### Calculated minimum optical phonon frequency, maximum zone-centre phonon frequency without LO shift, density and mean nearest-neighbour distance of crystals that contain yttrium

The table lists the calculated minimum optical phonon frequency, maximum zone-centre phonon frequency without LO shift, density and mean nearest-neighbour distance of 13 crystals that contain yttrium, obtained with MACE-MPA-0 in MACE.

<table>
<tr><th>crystal</th><th>min. optical phonon at Γ (cm⁻¹)</th><th>max. phonon at Γ, no LO shift (cm⁻¹)</th><th>density (g/cm³)</th><th>mean nearest-neighbour distance (Å)</th></tr>
<tr><td>SrYCo4C4 (F222)</td><td>77.93</td><td>684</td><td>6.6</td><td>2.079</td></tr>
<tr><td>Y2HfNbO7 (Cm)</td><td>−35.21</td><td>767</td><td>6.1</td><td>2.081</td></tr>
<tr><td>SmYCuO4 (I4mm)</td><td>105.77</td><td>521</td><td>6.7</td><td>2.140</td></tr>
<tr><td>YScTi2O6 (P2_1/c)</td><td>−66.68</td><td>582</td><td>4.5</td><td>1.998</td></tr>
<tr><td>Y2SO2 (P-3m1)</td><td>122.87</td><td>410</td><td>4.8</td><td>2.397</td></tr>
<tr><td>Y2ScBN4 (Cm)</td><td>−62.10</td><td>1570</td><td>3.4</td><td>1.785</td></tr>
<tr><td>CsYNi4As4 (C2/m)</td><td>34.36</td><td>290</td><td>6.0</td><td>2.499</td></tr>
<tr><td>Y2Se2S (P-6m2)</td><td>−51.22</td><td>365</td><td>4.0</td><td>2.790</td></tr>
<tr><td>Y3Ti2AlO9 (P-3m1)</td><td>−215.31</td><td>802</td><td>5.2</td><td>2.037</td></tr>
<tr><td>NaYZr2O6 (Amm2)</td><td>−78.15</td><td>790</td><td>4.5</td><td>2.101</td></tr>
<tr><td>CeY2H9 (P-3m1)</td><td>73.09</td><td>1152</td><td>5.0</td><td>2.220</td></tr>
<tr><td>YGaIn2P4 (Pmm2)</td><td>−110.31</td><td>268</td><td>5.1</td><td>2.688</td></tr>
<tr><td>YSc3Al3N7 (I4mm)</td><td>−251.70</td><td>786</td><td>4.3</td><td>2.056</td></tr>
</table>

Crystals with a larger mean nearest-neighbour distance generally have a lower maximum zone-centre phonon frequency without LO shift. The tendency does not hold for CeY2H9 and YScTi2O6: the mean nearest-neighbour distance of CeY2H9 is larger (2.220 Å against 1.998 Å), while its maximum zone-centre phonon frequency without LO shift is higher (1152 cm⁻¹ against 582 cm⁻¹). YGaIn2P4 has the lowest maximum zone-centre phonon frequency without LO shift (268 cm⁻¹), and Y2ScBN4 the highest (1570 cm⁻¹). The mean maximum zone-centre phonon frequency without LO shift is 979 cm⁻¹ for the 3 crystals that contain scandium and 605 cm⁻¹ for the remainder.

Imaginary phonon frequencies are listed in the table as negative values. Their presence shows that the structure is unstable in the given form. The calculations do not establish whether all of these crystals can be made, and some of them exist only on paper.